Ionisation energy, minimum direct gap and electron affinity of films with (010) faces

The table below lists 7 films with (010) faces with their ionisation energy, minimum direct gap and electron affinity. All values were calculated with BLYP in SIESTA 5.4.2. All calculations start from structures relaxed beforehand with PBE.

```
crystal          crystal structure    film  ionisation energy (eV)  minimum direct gap (eV)  electron affinity (eV)
TiGeO4(010)                   Cmmm  13.0 Å                    7.41                     1.31                     6.1
MgV2O6(010)                   C2/m   5.2 Å                    7.35                     2.51                     4.8
YTaO4(010)                    C2/c  16.6 Å                    6.75                     3.59                     3.2
AlGaIn2N4(010)                  Cm   6.7 Å                    5.19                     1.11                     4.1
Li2ZrO3(010)                  C2/c  13.6 Å                    5.03                     2.94                     2.2
Sc2GeTe3Se(010)               Imm2   8.8 Å                    4.23                     0.72                     3.7
YSc4N5(010)                   Immm   9.2 Å                    2.86                     0.21                     2.7
```

Of all crystals here, Li2ZrO3(010) comes out with the smallest electron affinity, 2.2 eV. At the other end is TiGeO4(010), with 6.1 eV. In most cases, the crystal with the higher ionisation energy also has the larger electron affinity. YTaO4(010) and AlGaIn2N4(010) go against this tendency. With an ionisation energy of 6.75 eV, YTaO4(010) is above AlGaIn2N4(010) (5.19 eV), while the electron affinity of YTaO4(010), 3.2 eV, is smaller than that of AlGaIn2N4(010), 4.1 eV.